Computed maximum atomic spin moment, longitudinal speed of sound, mean nearest-neighbour distance and density of selected crystals that contain manganese

For each of 6 crystals that contain manganese, the table lists the maximum atomic spin moment, longitudinal speed of sound, mean nearest-neighbour distance and density. These are computed values, obtained with LDA as implemented in CP2K 2026.2.

\begin{tabular}{lrrrrr}
\hline
crystal & structure & max. spin moment of an atom (μB) & longitudinal speed of sound (km/s) & mean nearest-neighbour distance (Å) & density (g/cm³) \\
\hline
MnSi2 & I4/mmm & 1.06 & 8.4 & 2.3876 & 5.5 \\
MnCoS & half-Heusler & 3.54 & 5.6 & 2.2923 & 6.5 \\
MnZn3 & Cu3Au type & 2.80 & 5.0 & 2.6129 & 8.3 \\
MnSe & NiAs type & 4.14 & 4.3 & 2.5855 & 6.4 \\
MnTe & rock salt & 4.40 & 3.9 & 2.7947 & 6.9 \\
MnTe & NiAs type & 4.18 & 3.6 & 2.7825 & 7.0 \\
\hline
\end{tabular}

No crystal in the table exceeds the longitudinal speed of sound of MnSi2, which is 8.4 km/s, and none falls below that of MnTe (NiAs type), which is 3.6 km/s. In most cases, the crystals with a higher longitudinal speed of sound are those with a smaller maximum atomic spin moment. One exception is MnCoS. Its longitudinal speed of sound is higher than that of MnZn3 (5.6 km/s against 5.0 km/s), and still its maximum atomic spin moment, at 3.54 μB, is larger than that of MnZn3, at 2.80 μB.